### Computed shear modulus and elastic constant C12 for a set of crystals that contain titanium

For each of 20 crystals that contain titanium, the shear modulus and elastic constant C12 given in the table were obtained from optB88-vdW calculations carried out with CP2K.

| crystal | structure | shear modulus (GPa) | C12 (GPa) |
|---|---|---|---|
| HfTiCN | P4/mmm | 197.23 | 143.1 |
| TiC | rock salt | 181.39 | 122.1 |
| HfTiC2 | P4/mmm | 179.77 | 135.7 |
| SrTiO3 | cubic perovskite | 113.37 | 102.1 |
| BaTiO3 | cubic perovskite | 111.33 | 106.4 |
| CaTiO3 | cubic perovskite | 107.23 | 100.4 |
| TiRu | CsCl type | 106.41 | 121.4 |
| Ti3AuC | Pm-3m | 104.23 | 81.2 |
| TiB | rock salt | 81.50 | 56.8 |
| Ba2TiO4 | I4/mmm | 57.69 | 74.4 |
| TiPdGe | half-Heusler | 46.57 | 112.6 |
| TiPdSn | half-Heusler | 43.82 | 91.5 |
| TiC | zinc blende | 42.70 | 152.8 |
| TiZn3 | Cu3Au type | 42.47 | 83.8 |
| HfTiS4 | P-3m1 | 28.36 | 29.8 |
| ZrTiS4 | P-3m1 | 27.61 | 29.7 |
| TiSeS | P3m1 | 24.91 | 29.3 |
| Ti3Se5S | P3m1 | 23.24 | 27.6 |
| TiSe2 | CdI2 type | 22.15 | 25.9 |
| BaTiS3 | P3m1 | 10.86 | 68.5 |

On the whole, a higher elastic constant C12 is accompanied by a higher shear modulus. An exception is TiC (zinc blende). Its elastic constant C12 (152.8 GPa) is higher than that of SrTiO3 (102.1 GPa), yet its shear modulus, 42.70 GPa, is lower than the 113.37 GPa of SrTiO3. With a shear modulus of 197.23 GPa, HfTiCN stands at the top of the set. BaTiS3 stands at the bottom, with 10.86 GPa.